### Films that contain scandium compared by work function, surface energy and density of states near the Fermi level

Listed below are 7 films that contain scandium, each with its work function, surface energy and density of states near the Fermi level, all calculated with LDA as implemented in Quantum ESPRESSO.

```
crystal,crystal structure,film,work function (eV),surface energy (J/m²),DOS within 0.2 eV of the Fermi level (states/eV per atom)
Sc2VN3(10-10),P-3m1,7.9 Å,3.2,2.87,0.4
SrMgScCd(110),P4mm,5.2 Å,3.4,0.81,1.0
La3Sc(0001),P6_3/mmc,14.2 Å,3.5,1.00,1.9
Sc3CoC4(100),Immm,8.4 Å,4.1,2.61,0.6
ScRuGe(10-10),P-62m,17.8 Å,4.2,2.34,0.5
ScCoTeSe(11-20),P3m1,5.5 Å,4.2,1.05,0.9
ScSb(110),rock salt,10.2 Å,4.5,1.31,0.4
```

The table shows a broad inverse tendency: where the surface energy is higher, the density of states near the Fermi level is usually lower. Sc3CoC4(100) departs from this tendency. Its surface energy is higher than that of ScSb(110) (2.61 J/m² against 1.31 J/m²), yet its density of states near the Fermi level is higher (0.6 states/eV per atom against 0.4 states/eV per atom).